Listed below are the calculated band gap, volume per atom and formation energy of 8 crystals of space group Cc. The calculations were done with PBEsol in the unnamed code. Band gaps calculated with PBEsol are usually smaller than measured ones.

| crystal | band gap (eV) | volume per atom (Å³) | formation energy (eV/atom) |
|---|---|---|---|
| Ni2BC | 0.00 | 7.9 | 0.14 |
| VCoAsO6 | 0.19 | 12.8 | -1.53 |
| VCuAsO6 | 0.00 | 12.9 | -1.46 |
| Mg2CdSe3 | 1.80 | 26.8 | -1.00 |
| Ca2MgS3 | 3.43 | 27.4 | -1.72 |
| Ca2MgSe3 | 2.86 | 31.4 | -1.54 |
| AlGa2Cd3Bi3Te3 | 0.00 | 33.0 | -0.14 |
| Ca2MgTe3 | 2.75 | 39.5 | -1.16 |

Consider Ca2MgS3 3.43 eV, Ca2MgSe3 2.86 eV, Ca2MgTe3 2.75 eV. Here one element is exchanged for the one below it in the same group, and each exchange lowers the band gap. In most cases, a larger band gap goes together with a lower formation energy. A comparison of Mg2CdSe3 with VCuAsO6 runs against this tendency: Mg2CdSe3 has a larger band gap (1.80 eV against 0.00 eV), and yet its formation energy, -1.00 eV/atom, is higher than the -1.46 eV/atom of VCuAsO6.